Here are 9 crystals of two elements with their minimum direct gap and refractive index. The values come from LDA calculations run in Quantum ESPRESSO. The crystal structures were relaxed beforehand with a different method, PBE.

```
crystal,structure,minimum direct gap (eV),long-wavelength refractive index
SiO2,P3_121,5.767,1.567
SiO2,rutile,5.047,1.859
HfO2,P4_2/mnm,3.804,2.156
La2O3,P-3m1,3.845,2.188
AgCl,rock salt,2.651,2.321
B6P,R-3m,2.445,2.744
TiO2,P4_2/mnm,1.770,2.837
AlP,zinc blende,2.880,2.897
B6Sb,R-3m,2.307,2.904
```

At the top end for refractive index is B6Sb with 2.904. At the bottom is SiO2 (P3_121) with 1.567. Going up in refractive index, the minimum direct gap mostly goes down: a higher refractive index tends to come with a smaller minimum direct gap. AlP doesn't fit that tendency. Its refractive index is higher than that of B6P (2.897 against 2.744), yet its minimum direct gap is larger (2.880 eV against 2.445 eV). Split the table by whether the crystals contain oxygen: the 5 that do average 2.121 in refractive index, the others 2.716.